### Band gap and surface energy relative to the bulk and H2 of films with (11-20) faces that contain germanium

Here are the calculated band gap and surface energy relative to the bulk and H2 of 7 films with (11-20) faces that contain germanium. Method: PBE, run in GPAW.

| crystal | crystal structure | film | band gap (eV) | surface energy against bulk and H2 (J/m²) |
|---|---|---|---|---|
| GeSn3(11-20) | P3m1 | 4.5 Å, H-capped | 2.16 | 0.39 |
| SiGe3(11-20) | P3m1 | 8.0 Å, H-capped | 1.40 | 0.29 |
| Si3Ge(11-20) | R3m | 5.9 Å, H-capped | 1.50 | 0.17 |
| Si5Ge(11-20) | P3m1 | 5.9 Å, H-capped | 1.51 | 0.15 |
| Ge(11-20) | P6_3/mmc | 8.1 Å, H-capped | 1.34 | 0.36 |
| SiGe(11-20) | R-3m | 5.9 Å, H-capped | 1.43 | 0.23 |
| Si2Ge(11-20) | P3m1 | 7.9 Å, H-capped | 1.25 | 0.19 |

Knowing the band gap of a crystal here does not tell much about its surface energy relative to the bulk and H2. Of all crystals here, GeSn3(11-20) has the largest band gap (2.16 eV) and Si2Ge(11-20) the smallest band gap (1.25 eV).